Below are 9 point defects in crystals that contain arsenic. The columns give their substitution energy and maximum gap near the Fermi level. These values come from LDA calculations in CP2K 2026.2.

| crystal | crystal structure | defect | substitution energy (eV) | max. gap near the Fermi level (eV) |
|---|---|---|---|---|
| GaAs | zinc blende | In-doped, cell of 54 atoms | 0.41 | 0.362 |
| Al2SbAs | C222 | Sn-doped, cell of 24 atoms | 1.37 | 0.638 |
| As2Te3 | C2/m | Al-doped, cell of 30 atoms | -0.72 | 0.343 |
| Al2AsP | R3m | Ge-doped, cell of 28 atoms | 2.03 | 1.013 |
| ZnSiAsP | Cc | Ga-doped, cell of 32 atoms | 0.39 | 1.070 |
| MgSnAsP | I2_12_12_1 | In-doped, cell of 32 atoms | 0.61 | 0.937 |
| Ga3AlAs4 | Pmm2 | Ge-doped, cell of 32 atoms | 1.47 | 0.587 |
| Al2Ga3As2P3 | R3m | In-doped, cell of 30 atoms | 0.52 | 1.014 |
| Al3AsP2 | Imm2 | Ga-doped, cell of 30 atoms | 0.42 | 1.397 |

The maximum gap near the Fermi level does not follow the substitution energy in any clear way here. The largest maximum gap near the Fermi level belongs to Ga-doped Al3AsP2, with 1.397 eV. The smallest belongs to Al-doped As2Te3, with 0.343 eV. The 5 crystals that contain phosphorus have a mean maximum gap near the Fermi level of 1.086 eV. The remaining crystals average 0.482 eV. Defects are taken as neutral. The reference for exchanged atoms is the pure elements.